For this exercise we took 6 crystals of space group P4/nmm that contain carbon and calculated their lattice parameter c, density and mean nearest-neighbour distance with SevenNet-0, using SevenNet 0.13.0. The results are in the table. The mean atomic mass in the table was not a result of the calculations. It followed directly from the chemical formula.

| crystal | c (Å) | density (g/cm³) | mean nearest-neighbour distance (Å) | mean atomic mass (u) |
|---|---|---|---|---|
| Zr2CN | 9.32 | 6.810 | 2.3137 | 52.12 |
| Ta2CN | 9.21 | 14.460 | 2.1186 | 96.98 |
| NbWC | 7.65 | 12.233 | 2.1166 | 96.25 |
| NbAlC | 7.55 | 5.655 | 2.0478 | 43.97 |
| ZrCoBC | 7.44 | 6.638 | 1.8520 | 43.24 |
| NbSiC | 6.97 | 6.007 | 2.0021 | 44.33 |

The highest density in the table belonged to Ta2CN, with 14.460 g/cm³, and the lowest to NbAlC, with 5.655 g/cm³. The mean atomic mass and the density tended to move together. Crystals whose mean atomic mass was higher mostly had a density that was higher. The trend breaks for NbAlC and ZrCoBC. Although the mean atomic mass of NbAlC is higher (43.97 u, compared with 43.24 u for ZrCoBC), the density of NbAlC is lower (5.655 g/cm³, compared with 6.638 g/cm³). We found that NbAlC had both the heavier atoms and the lower density. The extra room its atoms took up accounted for this: the volume per atom was 12.911 Å³, compared with 10.818 Å³ for ZrCoBC. Dividing mean atomic mass by volume per atom gives density, so the volume difference decided the result.